Table of substitution energy and density of states near the Fermi level, niobium-doped crystals that contain boron

The following table contains the substitution energy and density of states near the Fermi level of 7 niobium-doped crystals that contain boron. All values are calculated, using r2SCAN in VASP.

| crystal | crystal structure | defect | substitution energy (eV) | DOS within 0.4 eV of the Fermi level (states/eV per atom) |
|---|---|---|---|---|
| HfB2 | P6/mmm | Nb-doped, cell of 24 atoms | 0.945 | 0.137 |
| ZrB2 | P6/mmm | Nb-doped, cell of 24 atoms | 0.923 | 0.144 |
| HfTiB4 | P6/mmm | Nb-doped, cell of 24 atoms | 0.848 | 0.155 |
| TaB2 | P6/mmm | Nb-doped, cell of 24 atoms | -0.333 | 0.300 |
| V5SiB2 | I4/mcm | Nb-doped, cell of 32 atoms | 0.344 | 0.402 |
| TiB | Pnma | Nb-doped, cell of 32 atoms | 0.025 | 0.466 |
| Mo3B2 | P4/mbm | Nb-doped, cell of 30 atoms | -0.333 | 0.488 |

Crystals with a higher density of states near the Fermi level tend to have a lower substitution energy. Comparing Nb-doped TiB with Nb-doped TaB2 gives a counterexample. The density of states near the Fermi level is higher for Nb-doped TiB (0.466 states/eV per atom against 0.300 states/eV per atom), while the substitution energy is higher (0.025 eV against -0.333 eV). Nb-doped Mo3B2 shows the highest density of states near the Fermi level, 0.488 states/eV per atom, whereas Nb-doped HfB2 shows the lowest, 0.137 states/eV per atom.

All defects are taken as neutral. Their energies are given for exchange of atoms with the pure elements.